### Minimum direct gaps of crystals of three elements

The minimum direct gaps shown here for 8 crystals of three elements were not measured but calculated, with WC as implemented in SIESTA. The calculations used structures that had previously been relaxed with PBEsol. The mean atomic mass given in the table was not a result of the calculations but followed directly from the chemical formula.

```
crystal   structure  mean atomic mass (u)  minimum direct gap (eV)
Mg3Br4F2     I4/mmm                  47.8                    3.450
MgCdTe2        P3m1                  98.0                    1.433
ZrMnO3          R-3                  38.8                    2.065
ZrTiO4       P2_1/m                  33.8                    3.312
Na2SO4         Fddd                  20.3                    5.194
TiCu4S4       I-42m                  47.8                    1.780
ZrTiO4         P2/c                  33.8                    2.789
BiVO4        P4/nbm                  54.0                    1.408
```

Among these crystals, BiVO4 had the smallest minimum direct gap (1.408 eV) and Na2SO4 the largest (5.194 eV). The minimum direct gap and the mean atomic mass tended to move in opposite directions: where the minimum direct gap was larger, the mean atomic mass was usually lower. This did not hold for Mg3Br4F2 and ZrTiO4 (P2/c). The minimum direct gap of Mg3Br4F2, 3.450 eV, exceeded that of ZrTiO4 (P2/c), 2.789 eV, but the mean atomic mass of Mg3Br4F2 was higher, at 47.8 u against 33.8 u. For MgCdTe2 and BiVO4, the minimum direct gap nearly coincided (1.433 eV against 1.408 eV), but the mean atomic mass did not (98.0 u against 54.0 u).